## A comparison of mean nearest-neighbour distance, work function and surface energy among films with (100) faces that contain indium

For 15 films with (100) faces that contain indium, the mean nearest-neighbour distance, work function and surface energy were calculated with PBEsol using Quantum ESPRESSO 7.5, and the results are collected in the following table.

```
crystal          crystal structure    film  mean nearest-neighbour distance (Å)  work function (eV)  surface energy (J/m²)
InCuF4(100)                   C2/m   6.9 Å                               2.0101               5.256                   0.68
Sc3In2N5(100)                 C2/m   4.7 Å                               2.0532               3.954                   2.98
Sc2AlIn2N5(100)               C2/m  18.3 Å                               2.1404               5.116                   2.65
Sc2InN3(100)                P2_1/m  11.1 Å                               2.1513               5.226                   2.50
Y2Sc2InN5(100)                C2/m  14.3 Å                               2.1616               3.368                   3.06
YSc2In3N6(100)                C2/m   9.8 Å                               2.1656               4.375                   2.16
ScInN2(100)                   C2/m   9.7 Å                               2.1766               4.044                   2.15
Sc5InN6(100)                  C2/m   4.8 Å                               2.1951               3.539                   3.16
InPt2As(100)                Pmn2_1   5.6 Å                               2.5221               4.754                   1.26
In2Ni(100)                  I4/mcm   9.5 Å                               2.6046               3.988                   1.00
In4CuAg(100)                  I422   6.8 Å                               2.7279               4.197                   0.65
In4Au(100)                    C2/m   6.1 Å                               2.8206               4.017                   0.52
InAu3(100)                    Pmmn   7.1 Å                               2.9054               4.878                   0.86
InHg2(100)                  I4/mmm   9.2 Å                               3.1344               4.218                   0.44
In(100)                     I4/mmm   5.0 Å                               3.2761               4.194                   0.55
```

- Sorting the crystals by mean nearest-neighbour distance reveals a general tendency for the surface energy to be lower where the mean nearest-neighbour distance is larger.
- The trend does not hold for every pair. For Sc5InN6(100) the mean nearest-neighbour distance is 2.1951 Å, larger than the 2.0101 Å of InCuF4(100), but the surface energy of Sc5InN6(100) is 3.16 J/m², which is higher than the 0.68 J/m² found for InCuF4(100).
- Separating the table into the 7 crystals that contain scandium and the rest gives mean values of the surface energy of 2.67 J/m² and 0.74 J/m² respectively.
- The surface energy ranges from 0.44 J/m² for InHg2(100) to 3.16 J/m² for Sc5InN6(100).